## Table: effective electron mass and band gap for crystals that contain sulfur

The table below lists the effective electron mass and band gap of 6 crystals that contain sulfur, which I calculated with PBE in GPAW 26.7.0.

| crystal | structure | electron mass (mₑ) | band gap (eV) |
|---|---|---|---|
| Zn3Pb5SeS7 | P3m1 | 1.04 | 0.7 |
| La4S3N2 | Pnnm | 0.95 | 1.2 |
| Ba2Ti2SO5 | Pmm2 | 0.59 | 1.3 |
| Mg4TeSeS2 | Pm | 0.22 | 2.0 |
| SrAgAsS3 | Cc | 0.68 | 2.0 |
| Ba2Hf2SO5 | Pmmm | 0.43 | 2.2 |

Where the effective electron mass is larger, the band gap is mostly smaller. Compare SrAgAsS3 and Ba2Ti2SO5. The effective electron mass is 0.68 mₑ for SrAgAsS3 and 0.59 mₑ for Ba2Ti2SO5, the band gap 2.0 eV and 1.3 eV. Here the crystal with the larger effective electron mass has the larger band gap, contrary to the trend. Of the crystals in the table, Ba2Hf2SO5 has the largest band gap (2.2 eV) and Zn3Pb5SeS7 the smallest (0.7 eV).